Calculated values for crystals of space group P3m1, minimum direct gaps

Using r2SCAN in GPAW, we computed the minimum direct gaps of 11 crystals of space group P3m1. The table summarizes what came out. Before these calculations, all structures had been relaxed with PBEsol. Note for newcomers: the mean atomic mass column comes from the chemical formula, not from the calculations.

```
crystal     minimum direct gap (eV)  mean atomic mass (u)
Cd2TeS                          0.5                    96
Al5GaSb6                        1.0                    78
ScAlGaN3                        2.5                    31
LuCuIN                          1.6                    95
LuCuBrN                         2.3                    83
MgZnSeS                         2.3                    50
YAl5N6                          3.0                    26
GeSiC2                          3.5                    31
Cd4TeSeS2                       0.4                    90
AlGa2Sb2As                      0.7                    81
Al5GaP6                         2.7                    33
```

The table shows an inverse tendency between mean atomic mass and minimum direct gap. A higher mean atomic mass mostly comes with a smaller minimum direct gap. LuCuIN and AlGa2Sb2As go against this tendency. The mean atomic mass of LuCuIN (95 u) is higher than that of AlGa2Sb2As (81 u), yet its minimum direct gap (1.6 eV) is larger than the minimum direct gap of AlGa2Sb2As (0.7 eV).